### Films with (11-20) faces: electron affinity, ionisation energy and minimum direct gap

We collect here the electron affinity, ionisation energy and minimum direct gap of 13 films with (11-20) faces. PBEsol calculations in the unnamed code provide every value.

| crystal | crystal structure | film | electron affinity (eV) | ionisation energy (eV) | minimum direct gap (eV) |
|---|---|---|---|---|---|
| LiCuBrCl(11-20) | P3m1 | 15.5 Å | 3.20 | 5.05 | 1.85 |
| Al2GaInP4(11-20) | R3m | 7.9 Å | 4.27 | 5.57 | 1.57 |
| SiGeSn2(11-20) | R3m | 8.5 Å, H-capped | 3.83 | 4.50 | 0.90 |
| MgTiO3(11-20) | R3c | 10.1 Å | 4.12 | 7.01 | 2.90 |
| In2TlP3(11-20) | P3m1 | 8.4 Å | 4.19 | 5.14 | 0.95 |
| BeCdHgSe3(11-20) | P3m1 | 4.1 Å | 3.90 | 5.91 | 2.01 |
| Cd5TeSeS3(11-20) | R3m | 6.4 Å | 4.07 | 5.64 | 1.57 |
| MgCdSeS(11-20) | P3m1 | 16.7 Å | 4.22 | 6.20 | 1.98 |
| ZnCdSe2(11-20) | R3m | 6.2 Å | 4.00 | 5.65 | 1.66 |
| Al3In2Sb5(11-20) | R3m | 4.5 Å | 3.76 | 5.03 | 1.38 |
| InCdSbS(11-20) | R3m | 11.0 Å | 4.11 | 4.94 | 0.83 |
| Mg2CdHgTe4(11-20) | P3m1 | 11.4 Å | 3.93 | 5.36 | 1.43 |
| Si3Sn(11-20) | P3m1 | 10.0 Å, H-capped | 3.46 | 4.55 | 1.52 |

The table shows a tendency for the ionisation energy to increase along with the minimum direct gap. One exception involves Si3Sn(11-20) and In2TlP3(11-20). Although Si3Sn(11-20) has the larger minimum direct gap, with 1.52 eV against 0.95 eV, its ionisation energy of 4.55 eV is lower than that of In2TlP3(11-20), 5.14 eV. Averaged over the 3 crystals that contain magnesium, the minimum direct gap comes to 2.10 eV, compared with 1.42 eV for the rest. InCdSbS(11-20) has the smallest minimum direct gap of the set and MgTiO3(11-20) the largest, with 0.83 eV and 2.90 eV.